For this table we took 11 crystals of two elements and ran AM05 calculations in ABINIT 10.8.3 to get their mean nearest-neighbour distance, minimum direct gap and density. We did not compute the mean atomic mass. We just read it off the chemical formula.

\begin{tabular}{lrrrrr}
\hline
crystal & structure & mean atomic mass (u) & mean nearest-neighbour distance (Å) & minimum direct gap (eV) & density (g/cm³) \\
\hline
PbSe & rock salt & 143.09 & 3.0626 & 0.3 & 8.27 \\
GaAs & zinc blende & 72.32 & 2.4552 & 0.4 & 5.27 \\
SnO2 & rutile & 50.24 & 2.0674 & 1.0 & 6.86 \\
MgTe & wurtzite & 75.95 & 2.8000 & 2.5 & 3.73 \\
RbBr & rock salt & 82.69 & 3.4871 & 4.3 & 3.24 \\
MgH2 & rutile & 8.77 & 1.9389 & 4.4 & 1.43 \\
CsBr & rock salt & 106.41 & 3.6677 & 4.4 & 3.58 \\
HfO2 & P4\_2/nmc & 70.16 & 2.0575 & 4.7 & 10.74 \\
BN & NiAs type & 12.41 & 1.7465 & 5.3 & 3.87 \\
BN & wurtzite & 12.41 & 1.5586 & 8.3 & 3.51 \\
BN & zinc blende & 12.41 & 1.5607 & 8.8 & 3.52 \\
\hline
\end{tabular}

There was a rough trend the other way round: a larger mean nearest-neighbour distance tended to come with a smaller minimum direct gap. CsBr and GaAs were among the cases that broke the trend. With 3.6677 Å, CsBr had a mean nearest-neighbour distance that was larger than the 2.4552 Å of GaAs, and still its minimum direct gap of 4.4 eV was larger than the 0.4 eV of GaAs.